# A table of distance to the site's neighbours and change in volume per atom for point defects in crystals that contain selenium

For 9 point defects in crystals that contain selenium, the distance to the site's neighbours and change in volume per atom were calculated with rev-vdW-DF2 using Quantum ESPRESSO, and the results are collected in the following table.

| crystal | crystal structure | defect | mean distance to neighbours (Å) | change in volume (%) |
|---|---|---|---|---|
| GeSnTeSe | Pmn2_1 | 25% Bi, −3% biaxial strain in the (010) plane | 2.984 | -1.149 |
| Bi3TeSe2 | P3m1 | 25% Cl | 2.967 | 1.443 |
| Sb4Te5Se | R3m | 20% As | 2.796 | -5.867 |
| Ga2TeSe | R3m | 25% Bi, −1.2% biaxial strain in the (0001) plane | 2.749 | 1.620 |
| Sn2Se3S | P2_1/m | 25% In | 2.737 | -3.875 |
| TaWSe4 | P-6m2 | Br-doped, cell of 24 atoms | 2.690 | 0.262 |
| MoTeSe | P-6m2 | 12.5% As, +1% biaxial strain in the (0001) plane | 2.536 | -1.124 |
| WMoTe3Se | P-3m1 | Cl-doped, cell of 36 atoms | 2.489 | -1.135 |
| SiSe2 | Ibam | 25% Al, +1% biaxial strain in the (100) plane | 2.401 | -4.188 |

The change in volume per atom spans from -5.867 % for Sb4Te5Se with 20% As up to 1.620 % for Ga2TeSe with 25% Bi. Comparing change in volume per atom with distance to the site's neighbours across the table reveals no clear pattern.